### Transverse speed of sound and elastic constant C33 across crystals of three elements

Below you'll find transverse speed of sound and elastic constant C33 for 19 crystals of three elements. These are calculated values. I used the unnamed code with PBEsol.

```json
[
  {"crystal": "MgHgTe2", "structure": "P3m1", "transverse speed of sound (km/s)": 1.4, "C33 (GPa)": 62.19},
  {"crystal": "CsCd4P3", "structure": "R-3m", "transverse speed of sound (km/s)": 2.0, "C33 (GPa)": 66.54},
  {"crystal": "Hg2TeSe", "structure": "R3m", "transverse speed of sound (km/s)": 1.3, "C33 (GPa)": 74.69},
  {"crystal": "ZnGeSb2", "structure": "I-42d", "transverse speed of sound (km/s)": 2.2, "C33 (GPa)": 77.70},
  {"crystal": "SrBi2O6", "structure": "P-31m", "transverse speed of sound (km/s)": 2.3, "C33 (GPa)": 80.16},
  {"crystal": "AlGa3Sb4", "structure": "P-4m2", "transverse speed of sound (km/s)": 2.4, "C33 (GPa)": 81.16},
  {"crystal": "In2AsP", "structure": "P-4m2", "transverse speed of sound (km/s)": 2.3, "C33 (GPa)": 84.22},
  {"crystal": "CoPtCl6", "structure": "R-3", "transverse speed of sound (km/s)": 2.3, "C33 (GPa)": 89.71},
  {"crystal": "ThK2F6", "structure": "P-62m", "transverse speed of sound (km/s)": 2.0, "C33 (GPa)": 130.65},
  {"crystal": "Ca2Ti2O5", "structure": "P4/mmm", "transverse speed of sound (km/s)": 4.3, "C33 (GPa)": 189.85},
  {"crystal": "AgGaS2", "structure": "P3m1", "transverse speed of sound (km/s)": 2.2, "C33 (GPa)": 193.38},
  {"crystal": "AlCu2W", "structure": "P4/mmm", "transverse speed of sound (km/s)": 2.8, "C33 (GPa)": 205.31},
  {"crystal": "TiSiS4", "structure": "I4_1/amd", "transverse speed of sound (km/s)": 3.9, "C33 (GPa)": 261.56},
  {"crystal": "GaRu3Ge2", "structure": "P6/mmm", "transverse speed of sound (km/s)": 2.4, "C33 (GPa)": 315.33},
  {"crystal": "ZnGeN2", "structure": "R3m", "transverse speed of sound (km/s)": 3.6, "C33 (GPa)": 317.62},
  {"crystal": "TaNiSi4", "structure": "R-3m", "transverse speed of sound (km/s)": 3.3, "C33 (GPa)": 337.55},
  {"crystal": "InCuO2", "structure": "P6_3/mmc", "transverse speed of sound (km/s)": 2.4, "C33 (GPa)": 337.62},
  {"crystal": "NbCo6Mo", "structure": "P4/mmm", "transverse speed of sound (km/s)": 3.5, "C33 (GPa)": 351.47},
  {"crystal": "HfTi2C3", "structure": "I4/mmm", "transverse speed of sound (km/s)": 4.8, "C33 (GPa)": 548.95}
]
```

MgHgTe2 has the lowest elastic constant C33 here, 62.19 GPa. At the other end is HfTi2C3, with 548.95 GPa. Crystals with a higher transverse speed of sound mostly have a higher elastic constant C33 as well. It's a tendency, not a rule. Ca2Ti2O5 and InCuO2 go against this. Ca2Ti2O5 has the higher transverse speed of sound of the two (4.3 km/s against 2.4 km/s), but its elastic constant C33 is lower: 189.85 GPa against 337.62 GPa. I split the table. The 3 crystals that contain titanium average 333.45 GPa in elastic constant C33. The remaining ones average 175.33 GPa.